Substitution energy and change in volume per atom in silicon-doped crystals

What follows is a table of 8 silicon-doped crystals. For each, the substitution energy and change in volume per atom come from calculations with r2SCAN, carried out in the unnamed plane-wave code.

```json
[
  {"crystal": "Mg6GaSb", "crystal structure": "Pmm2", "defect": "Si-doped, cell of 32 atoms", "substitution energy (eV)": 0.70, "change in volume (%)": -1.946},
  {"crystal": "Sc3Ga2InN6", "crystal structure": "Cm", "defect": "Si-doped, cell of 24 atoms", "substitution energy (eV)": 0.37, "change in volume (%)": -1.884},
  {"crystal": "InGaZnO4", "crystal structure": "R3m", "defect": "Si-doped, cell of 28 atoms", "substitution energy (eV)": -0.60, "change in volume (%)": -0.322},
  {"crystal": "TiAl3", "crystal structure": "Cu3Au type", "defect": "Si-doped, cell of 64 atoms", "substitution energy (eV)": 0.50, "change in volume (%)": -0.298},
  {"crystal": "AlAs", "crystal structure": "wurtzite", "defect": "Si-doped, cell of 48 atoms", "substitution energy (eV)": 2.55, "change in volume (%)": 0.154},
  {"crystal": "GaInTe2", "crystal structure": "I4/mcm", "defect": "Si-doped, cell of 32 atoms", "substitution energy (eV)": 1.29, "change in volume (%)": 0.537},
  {"crystal": "TaC", "crystal structure": "rock salt", "defect": "Si-doped, cell of 54 atoms", "substitution energy (eV)": 3.98, "change in volume (%)": 1.847},
  {"crystal": "SrN6", "crystal structure": "Fddd", "defect": "Si-doped, cell of 42 atoms", "substitution energy (eV)": 2.82, "change in volume (%)": 2.887}
]
```

The change in volume per atom ranges from -1.946 % for Si-doped Mg6GaSb up to 2.887 % for Si-doped SrN6. There is a general tendency in the table for a higher substitution energy to go along with a larger change in volume per atom. Compare Si-doped Mg6GaSb and Si-doped InGaZnO4: the substitution energy is higher for Si-doped Mg6GaSb (0.70 eV, against -0.60 eV), while the change in volume per atom is smaller (-1.946 %, against -0.322 %). If we separate the 4 crystals that contain gallium from the rest, the mean change in volume per atom comes to -0.904 % for that group and 1.147 % for the others. The defects considered here are neutral, and their energies refer to atoms exchanged with the pure elements.